The table below lists the density of states near the Fermi level and work function of 9 films with (001) faces, as calculated with r2SCAN in GPAW. Before these calculations, the crystal structures had been relaxed with a different method, PBEsol.

| crystal | crystal structure | film | DOS within 0.2 eV of the Fermi level (states/eV per atom) | work function (eV) |
|---|---|---|---|---|
| CuAuSn(001) | – | 13 Å, Sn at the surface | 0.4 | 4.6 |
| Nb2W4Mo3(001) | – | 14 Å, Nb at the surface | 0.9 | 3.9 |
| TiSiGe(001) | C2/c | 10.8 Å | 0.6 | 3.9 |
| WGe2(001) | I4/mmm | 16.4 Å | 0.5 | 4.6 |
| NbGe2(001) | I4/mmm | 4.2 Å | 0.6 | 4.4 |
| LiTiO2(001) | – | 8 Å, Ti at the surface | 0.2 | 2.2 |
| TaSi2(001) | I4/mmm | 12.2 Å | 0.3 | 4.2 |
| MoSi2(001) | I4/mmm | 15.6 Å | 0.2 | 4.6 |
| TiGaN2(001) | – | 8 Å, Ti at the surface | 0.4 | 2.1 |

Averaged over the 3 crystals that contain titanium, the work function is 2.7 eV. For the rest of the table the mean is 4.4 eV. Sorting the table by work function does not bring the density of states near the Fermi level into any recognisable order.